For 16 crystals that contain oxygen, the net spin moments per atom were calculated with WC using SIESTA 5.4.2, and the results are given in the table. The geometries used here had been obtained beforehand by relaxation with r2SCAN. The column of mean atomic masses is given by the formula of each crystal rather than by the calculations.

```
crystal    structure  net moment per atom (μB)  mean atomic mass (u)
RbV2SbO6       I-42m                      0.20                  40.5
Ta2CuO6         Cmmm                      0.00                  57.9
Ta2CuO6      P-42_1m                      0.11                  57.9
Ta2CuO6     P4_2/mnm                      0.11                  57.9
ZrRuPb2O6      Fm-3m                      0.20                  70.3
AlIn2RuO6        R-3                      0.10                  45.4
VO2           rutile                      0.33                  27.6
Sr2VO4        I4/mmm                      0.12                  41.5
HfTi2NbO8       Imm2                      0.06                  41.3
NbVO4           Cmmm                      0.33                  34.6
HfTi2MoO8       Imm2                      0.17                  41.5
Sc2AlRuO6        R-3                      0.10                  31.4
Ba2RuSnO6     P4/mmm                      0.21                  59.0
MnCdO3        I4/mcm                      0.60                  43.1
ScNb2VO8        C222                      0.15                  34.1
RbV2O5          Pmmn                      0.12                  33.4
```

The mean atomic mass and the net spin moment per atom do not appear to be related in any systematic way here. The net spin moment per atom is largest for MnCdO3 (0.60 μB) and smallest for Ta2CuO6 (Cmmm) (0.00 μB).